Density and mean nearest-neighbour distance for crystals of space group P6_3/mmc

We calculated density and mean nearest-neighbour distance for 10 crystals of space group P6_3/mmc. The method was CHGNet 0.3.0. The program was the chgnet package. The results are listed below. The mean atomic mass is derived from the formula, not from the calculations.

| crystal | mean atomic mass (u) | density (g/cm³) | mean nearest-neighbour distance (Å) |
|---|---|---|---|
| BaIn2As2 | 103.36 | 5.387 | 2.904 |
| SrIn2As2 | 93.42 | 5.169 | 2.862 |
| MgAl3 | 26.31 | 2.454 | 2.862 |
| CaIn2As2 | 83.91 | 4.998 | 2.811 |
| RbCoCl3 | 50.15 | 3.205 | 2.656 |
| V3Sn | 67.88 | 7.221 | 2.611 |
| Fe3Ge | 60.04 | 8.352 | 2.498 |
| Ti2InC | 55.64 | 6.022 | 2.360 |
| Co2Si | 48.65 | 7.526 | 2.316 |
| TaC | 96.48 | 12.089 | 2.148 |

The mean nearest-neighbour distance ranges from 2.148 Å for TaC to 2.904 Å for BaIn2As2. Crystals with a higher density mostly have a smaller mean nearest-neighbour distance. BaIn2As2 and RbCoCl3 run against this tendency. The density of BaIn2As2 is higher, at 5.387 g/cm³ against 3.205 g/cm³. Yet its mean nearest-neighbour distance is larger, at 2.904 Å against 2.656 Å.